### Volume per atom and elastic constant C11 of crystals that contain gallium

Calculations with r2SCAN in the unnamed code gave the volume per atom and elastic constant C11 listed here for 10 crystals that contain gallium.

```
crystal,structure,volume per atom (Å³),C11 (GPa)
AlGaO3,cubic perovskite,9.5,293.92
Sc2AlGaO6,R3,10.2,372.15
Ga3InO6,R3,10.3,373.84
LaYGa2O6,P4/mmm,11.3,353.89
Al4GaCo5,P4/mmm,11.3,331.50
LuGaO3,P6_3cm,11.8,259.06
GaBP2,R3m,15.8,219.02
Ga4Sb3As,P-43m,27.3,91.94
GaInSbP,R3m,27.4,113.37
GaAg2BTe4,I-4,27.5,75.25
```

Ga3InO6 has the highest elastic constant C11, 373.84 GPa, while GaAg2BTe4 has the lowest, 75.25 GPa. Across the table, the elastic constant C11 tends to be lower in crystals whose volume per atom is larger. Ga3InO6 departs from this pattern relative to AlGaO3. Its volume per atom is larger, 10.3 Å³ against 9.5 Å³, while its elastic constant C11 is higher, 373.84 GPa against 293.92 GPa. The mean elastic constant C11 is 330.57 GPa for the 5 crystals that contain oxygen and 166.22 GPa for the others.